**Table of ionisation energy, electron affinity and band gap for films with (11-20) faces**

The 15 films with (11-20) faces in the table come with their ionisation energy, electron affinity and band gap. These are WC results from SIESTA. The geometries come from an earlier relaxation with r2SCAN.

```
crystal	crystal structure	film	ionisation energy (eV)	electron affinity (eV)	band gap (eV)
K4HgP2(11-20)	R-3m	11.2 Å	2.014	1.27	0.742
Ge3Sn(11-20)	P3m1	4.2 Å, H-capped	5.294	2.61	2.685
TiSiC2(11-20)	P3m1	8.1 Å	4.079	3.11	0.966
MgZn4Te5(11-20)	R3m	8.7 Å	5.377	3.25	2.129
Zn5Te4Se(11-20)	R3m	8.5 Å	5.359	3.40	1.955
GaAlN2(11-20)	P3m1	7.9 Å	5.641	3.47	2.170
ZnIn4P4S(11-20)	R3m	8.2 Å	5.247	3.84	1.403
Al3AsPN(11-20)	P3m1	7.3 Å	5.174	3.86	1.316
Ga2In3As5(11-20)	R3m	8.4 Å	4.933	3.86	1.073
AlGa2As3(11-20)	P3m1	8.0 Å	5.047	3.95	1.099
GeSn4Te4Se(11-20)	R3m	6.5 Å	4.731	4.09	0.636
Al3GaO6(11-20)	R-3	9.8 Å	7.776	4.37	3.408
In2AsP(11-20)	R3m	6.3 Å	5.003	4.43	0.577
AlInO3(11-20)	R3c	10.3 Å	6.588	4.75	1.841
GaInO3(11-20)	R3c	10.5 Å	6.923	5.56	1.364
```

Al3GaO6(11-20) has the largest band gap here (3.408 eV). In2AsP(11-20) has the smallest (0.577 eV). In this table, ionisation energy and band gap tend to rise together. Compare GaInO3(11-20) (ionisation energy 6.923 eV, band gap 1.364 eV) with Ge3Sn(11-20) (ionisation energy 5.294 eV, band gap 2.685 eV). Here the crystal with the higher ionisation energy has the smaller band gap. Compare Ge3Sn(11-20) and ZnIn4P4S(11-20). The ionisation energy is almost equal (5.294 eV and 5.247 eV). The band gap is clearly different (2.685 eV and 1.403 eV).